# Mean nearest-neighbour distance and surface energy for a set of films that contain gallium

This table holds calculated values for 18 films that contain gallium. It gives their mean nearest-neighbour distance and surface energy. PET-OMat-S+D3(BJ) in UPET was used.

| crystal | crystal structure | film | mean nearest-neighbour distance (Å) | surface energy (J/m²) |
|---|---|---|---|---|
| GaIn2P3(100) | I-4m2 | 4.0 Å | 2.4205 | 0.7 |
| ScGaInN3(11-20) | P3m1 | 7.9 Å | 2.1160 | 2.3 |
| Al2Ga3P5(11-20) | R3m | 5.8 Å | 2.3390 | 1.1 |
| AlGaIn3As5(010) | Cm | 4.2 Å | 2.4902 | 0.6 |
| SrAlGaSe4(101) | P4/nbm | 12.0 Å | 2.4780 | 0.7 |
| GaAlSb2(11-20) | R3m | 4.4 Å | 2.6332 | 0.6 |
| GaBiO3(001) | Pcca | 19.8 Å | 1.9229 | 1.4 |
| GaInAsP(010) | Cm | 8.2 Å | 2.4355 | 0.7 |
| Ga2O3(100) | C2/m | 6.1 Å | 1.8817 | 0.7 |
| AlGa4Sb5(11-20) | R3m | 6.6 Å | 2.6645 | 0.7 |
| AlGa4As3P2(11-20) | R3m | 3.9 Å | 2.3596 | 0.8 |
| Al2GaSbAs2(11-20) | P3m1 | 6.2 Å | 2.4897 | 0.8 |
| Al2Ga2InP5(11-20) | R3m | 5.9 Å | 2.3611 | 1.0 |
| Al2Ga2InSb5(11-20) | R3m | 4.4 Å | 2.6560 | 0.6 |
| Ga3Sb2P(100) | Imm2 | 6.2 Å | 2.4598 | 0.7 |
| GaInSbAs(11-20) | R3m | 8.6 Å | 2.5557 | 0.7 |
| NbGaC2(10-10) | P6_3mc | 14.9 Å | 1.9917 | 1.8 |
| GaSb(110) | zinc blende | 11.0 Å | 2.6533 | 0.7 |

Crystals with a larger mean nearest-neighbour distance mostly have a lower surface energy. The tendency does not hold for Al2Ga2InP5(11-20) and Ga2O3(100). The mean nearest-neighbour distance of Al2Ga2InP5(11-20) is larger (2.3611 Å, against 1.8817 Å for Ga2O3(100)). Its surface energy is higher (1.0 J/m², against 0.7 J/m²). A further exception is AlGa4Sb5(11-20) compared with AlGaIn3As5(010). The mean nearest-neighbour distance of AlGa4Sb5(11-20) is larger, 2.6645 Å compared with 2.4902 Å. Yet its surface energy, 0.7 J/m², is higher than the 0.6 J/m² of AlGaIn3As5(010).